Here are defect formation energy and density of states near the Fermi level for 15 tantalum vacancies. Every value was calculated with PBE, using VASP 6.6.1.

<table>
<tr><th>crystal</th><th>crystal structure</th><th>defect</th><th>defect formation energy (eV)</th><th>DOS within 0.4 eV of the Fermi level (states/eV per atom)</th></tr>
<tr><td>Ta5MoN6</td><td>P-31m</td><td>Ta vacancy (site 1 of 3), cell of 35 atoms</td><td>1.65</td><td>0.31</td></tr>
<tr><td>TaNbN2</td><td>Amm2</td><td>Ta vacancy, +3% biaxial strain in the (11-20) plane, cell of 31 atoms</td><td>1.87</td><td>0.26</td></tr>
<tr><td>TaGe2</td><td>P6_222</td><td>Ta vacancy, cell of 26 atoms</td><td>2.02</td><td>0.35</td></tr>
<tr><td>TaCu</td><td>R-3m</td><td>Ta vacancy, cell of 31 atoms</td><td>2.24</td><td>0.77</td></tr>
<tr><td>TaMoN</td><td>P4/nmm</td><td>Ta vacancy, cell of 23 atoms</td><td>2.37</td><td>0.38</td></tr>
<tr><td>Ta</td><td>bcc</td><td>Ta vacancy, cell of 31 atoms</td><td>2.90</td><td>1.22</td></tr>
<tr><td>Ta2NbC3</td><td>Immm</td><td>Ta vacancy, cell of 29 atoms</td><td>3.86</td><td>0.27</td></tr>
<tr><td>TaC</td><td>P6_3mc</td><td>Ta vacancy (site 2 of 2), cell of 31 atoms</td><td>3.91</td><td>0.38</td></tr>
<tr><td>ZrTa2Si6</td><td>C222</td><td>Ta vacancy, cell of 35 atoms</td><td>3.96</td><td>0.30</td></tr>
<tr><td>TaMoCN</td><td>P3m1</td><td>Ta vacancy, cell of 35 atoms</td><td>3.96</td><td>0.37</td></tr>
<tr><td>ZrTa5C6</td><td>P-3m1</td><td>Ta vacancy (site 1 of 3), cell of 35 atoms</td><td>4.00</td><td>0.27</td></tr>
<tr><td>ZrTa4C5</td><td>R-3m</td><td>Ta vacancy (site 1 of 2), cell of 29 atoms</td><td>4.23</td><td>0.26</td></tr>
<tr><td>TaNb3C4</td><td>Pm-3m</td><td>Ta vacancy, cell of 31 atoms</td><td>4.65</td><td>0.34</td></tr>
<tr><td>Ta5NbN6</td><td>Cm</td><td>Ta vacancy (site 1 of 4), cell of 23 atoms</td><td>4.80</td><td>0.27</td></tr>
<tr><td>TaWC2</td><td>Pmm2</td><td>Ta vacancy, cell of 31 atoms</td><td>4.94</td><td>0.46</td></tr>
</table>

Comparing density of states near the Fermi level with defect formation energy across the table, I don't see a clear pattern. The highest defect formation energy in the table belongs to the Ta vacancy in TaWC2 at 4.94 eV, and the lowest to the Ta vacancy in Ta5MoN6 at 1.65 eV. Defect energies are for the neutral state, taking the pure elements as the source and sink of atoms.